### Crystals that contain sulfur: calculated minimum direct gaps

The table below lists the minimum direct gaps of 7 crystals that contain sulfur, as calculated with vdW-DF-cx in Quantum ESPRESSO 7.5. Structural relaxation was carried out in advance with rev-vdW-DF2, not with the method used for the values reported here. Unlike the other columns, the mean atomic mass derives from the chemical formula alone.

\begin{tabular}{lrrr}
\hline
crystal & structure & mean atomic mass (u) & minimum direct gap (eV) \\
\hline
GeBiSbS4 & R3m & 75.9 & 0.23 \\
Ge4TeSe2S & Pm & 76.0 & 0.75 \\
WS2 & P6\_3/mmc & 82.7 & 1.80 \\
PdPtSe2S2 & P-1 & 87.3 & 0.73 \\
Ge2As2Te4S & R3m & 93.1 & 0.49 \\
InBiS2 & P3m1 & 97.0 & 1.67 \\
Pb4TeSe2S & Pm & 143.3 & 0.29 \\
\hline
\end{tabular}

The minimum direct gap ranges from 0.23 eV for GeBiSbS4 to 1.80 eV for WS2. Comparing minimum direct gap with mean atomic mass across the table does not reveal a consistent trend. Separating the 3 crystals that contain germanium from the rest gives mean minimum direct gaps of 0.49 eV and 1.12 eV, respectively. The calculations say nothing about whether these crystals can be made, and some of them have so far existed only on paper.